## Calculated minimum direct gap and effective hole mass for crystals of space group P-3m1

The table below lists the minimum direct gap and effective hole mass of 11 crystals of space group P-3m1, calculated with r2SCAN+rVV10 in VASP. All structures had been relaxed with PBE+D3(BJ) before these calculations were made. The mean atomic mass follows from the formula alone and is not computed.

| crystal | minimum direct gap (eV) | mean atomic mass (u) | hole mass (mₑ) |
|---|---|---|---|
| ZrHf3Se8 | 0.7 | 105 | 0.398 |
| HfSnSe4 | 1.3 | 102 | 0.524 |
| ZrSn4Se10 | 1.0 | 90 | 0.503 |
| SiSn4Se10 | 1.0 | 86 | 0.738 |
| Mo2Se3S | 1.5 | 77 | 0.903 |
| GaInSeS | 1.0 | 74 | 0.281 |
| PtSnS4 | 1.5 | 74 | 1.349 |
| HfSnS4 | 1.9 | 71 | 0.720 |
| Zr2Hf2SnS10 | 1.8 | 65 | 0.710 |
| HfZnAl2O6 | 1.5 | 39 | 1.697 |
| Mg4H2O5 | 5.2 | 16 | 1.114 |

The minimum direct gap ranges from 0.7 eV for ZrHf3Se8 to 5.2 eV for Mg4H2O5. Crystals with a larger minimum direct gap tend to have a lower mean atomic mass. Compare HfSnSe4 and SiSn4Se10: the minimum direct gap is 1.3 eV for HfSnSe4 and 1.0 eV for SiSn4Se10, so HfSnSe4 has the larger minimum direct gap. Its mean atomic mass, however, is higher: 102 u against 86 u. Likewise, HfSnS4 has a larger minimum direct gap than HfZnAl2O6, 1.9 eV against 1.5 eV, while the mean atomic mass of HfSnS4 is higher than that of HfZnAl2O6, 71 u against 39 u. For the 6 entries that contain selenium, the minimum direct gap averages 1.1 eV. For all other entries it averages 2.4 eV.